# Crystals of space group Pmm2 that contain selenium: band gap, volume per atom and density

In this section we turn to 10 crystals of space group Pmm2 that contain selenium, whose band gap, volume per atom and density were calculated with PBE using the unnamed code and are set out in the table below.

| crystal | band gap (eV) | volume per atom (Å³) | density (g/cm³) |
|---|---|---|---|
| TiSnPb2Se6 | 0.000 | 30.598 | 5.7 |
| Zr2HfGeSe8 | 0.000 | 29.609 | 5.0 |
| ZnCdTeSe | 0.468 | 29.544 | 5.4 |
| ZnCd3Se4 | 0.575 | 28.063 | 5.3 |
| Zn2Cd2TeSe3 | 0.386 | 27.976 | 5.3 |
| Cd4SeS3 | 0.816 | 26.901 | 4.8 |
| Zn2CdHgSe4 | 0.259 | 26.689 | 5.9 |
| ZnCd3Se2S2 | 0.782 | 26.199 | 4.9 |
| ZnCd3SeS3 | 1.015 | 25.331 | 4.7 |
| ZnCdSeS | 0.888 | 24.666 | 4.9 |

Averaged over the 4 crystals that contain sulfur, the band gap comes to 0.875 eV, compared with 0.281 eV for the remainder. Comparing the band gap with the volume per atom, one finds that a larger band gap goes with a smaller volume per atom in most of the table. The tendency does not hold everywhere. Compared with Zn2CdHgSe4, ZnCd3Se4 has the larger band gap (0.575 eV against 0.259 eV) but a volume per atom that is larger, 28.063 Å³ against 26.689 Å³. With PBE, crystal volumes usually come out somewhat too large, which makes the densities slightly too low.